For each of the 16 arsenic-doped crystals below, the maximum atomic spin moment, distance to the site's neighbours and change in volume per atom were calculated with PBEsol, using the unnamed code.

| crystal | crystal structure | defect | max. spin moment of an atom (μB) | mean distance to neighbours (Å) | change in volume (%) |
|---|---|---|---|---|---|
| Co | hcp | As-doped, cell of 36 atoms | 1.7 | 2.489 | 0.5 |
| AgGaS2 | I-42d | As-doped, cell of 32 atoms | 0.2 | 2.465 | 0.8 |
| ZrSiO4 | I4_1/a | As-doped, cell of 24 atoms | 0.3 | 2.243 | 7.3 |
| Ni2SiO4 | spinel | As-doped, cell of 56 atoms | 1.6 | 1.818 | 1.3 |
| PtSn3SeS7 | R3m | As-doped, cell of 48 atoms | 0.3 | 2.678 | 0.3 |
| BeO | P4_2/mnm | As-doped, cell of 32 atoms | 0.2 | 2.055 | 7.7 |
| Ta3NbO10 | Amm2 | As-doped, cell of 28 atoms | 0.4 | 2.611 | −0.6 |
| GaInO3 | P6_3/mmc | As-doped, cell of 30 atoms | 0.3 | 2.474 | 6.0 |
| Fe2SeO | Cmmm | As-doped, cell of 32 atoms | 2.6 | 2.216 | 3.0 |
| Zn2CdS3 | I-4m2 | As-doped, cell of 30 atoms | 0.2 | 2.484 | 0.8 |
| In2Si2O7 | C2/m | As-doped, cell of 44 atoms | 0.3 | 2.231 | 3.4 |
| ZnWO4 | P2/c | As-doped, cell of 24 atoms | 0.3 | 2.354 | 23.7 |
| BaAl2Se2S2 | Cccm | As-doped, cell of 28 atoms | 0.4 | 2.449 | 0.5 |
| Sr5TeSe4 | I4/m | As-doped, cell of 40 atoms | 0.5 | 3.143 | 0.2 |
| Ga2S3 | Cc | As-doped, cell of 40 atoms | 0.2 | 2.417 | 0.4 |
| MnCoTeC | Pmn2_1 | As-doped, cell of 32 atoms | 2.3 | 2.418 | 2.8 |

Crystals with a larger distance to the site's neighbours generally have a smaller change in volume per atom, though not without exception. As-doped ZnWO4 and As-doped Ni2SiO4 run against this trend. The distance to the site's neighbours of As-doped ZnWO4 is larger (2.354 Å versus 1.818 Å), while its change in volume per atom is larger (23.7 % versus 1.3 %).

The largest change in volume per atom here belongs to As-doped ZnWO4 (23.7 %), and the smallest to As-doped Ta3NbO10 (−0.6 %). Averaged over the 8 crystals that contain oxygen, the change in volume per atom is 6.5 %, compared with 0.8 % for the others.